Crystals that contain niobium: mean nearest-neighbour distance, density of states near the Fermi level and density

We calculated mean nearest-neighbour distance, density of states near the Fermi level and density for 16 crystals that contain niobium. The method was PBE. The program was Quantum ESPRESSO. The results are listed below. The mean atomic mass follows directly from the formula of each crystal.

```
crystal            mean nearest-neighbour distance (Å)  mean atomic mass (u)  DOS within 0.2 eV of the Fermi level (states/eV per atom)  density (g/cm³)
TaNbSiC (R3m)                                    2.325                  78.5                                                      0.671             9.18
Ta2Nb3P5 (R-3m)                                  2.523                  79.5                                                      0.688             8.12
Nb3V3Mn2 (R3m)                                   2.603                  67.7                                                      1.084             7.80
Nb3Ir (Pm-3n)                                    2.657                 117.7                                                      0.663            11.37
Sr2NbVO6 (P4/mmm)                                2.152                  41.5                                                      0.274             5.46
HfNbO4 (P4/mmm)                                  2.178                  55.9                                                      0.781             8.68
HfTaNbC3 (I4mm)                                  2.242                  81.4                                                      0.322            11.61
HfTiNbN3 (P3m1)                                  2.185                  60.2                                                      0.390             9.32
NbGa2 (P6_222)                                   2.706                  77.5                                                      0.710             7.55
NbMo3 (P4/mmm)                                   2.755                  95.2                                                      0.510             9.71
Nb2AsP (Imm2)                                    2.566                  72.9                                                      0.185             7.18
Nb2VCN2 (P-3m1)                                  2.149                  46.1                                                      0.634             7.43
Nb3Mo4 (C2/m)                                    2.756                  94.6                                                      0.540             9.43
NbCrN2 (P-6m2)                                   2.114                  43.2                                                      0.593             7.42
Hf2NbO6 (P-3m1)                                  2.182                  60.7                                                      0.702             9.36
Ti3NbN4 (I4/mmm)                                 2.130                  36.6                                                      0.447             6.12
```

The mean nearest-neighbour distance ranges from 2.114 Å for NbCrN2 to 2.756 Å for Nb3Mo4. A larger mean nearest-neighbour distance tends to go with a higher mean atomic mass. Compare Nb3V3Mn2 with HfTaNbC3. The mean nearest-neighbour distance of Nb3V3Mn2, 2.603 Å, is larger than the 2.242 Å of HfTaNbC3. The mean atomic mass of Nb3V3Mn2, 67.7 u, is lower than the 81.4 u of HfTaNbC3. This goes against the tendency.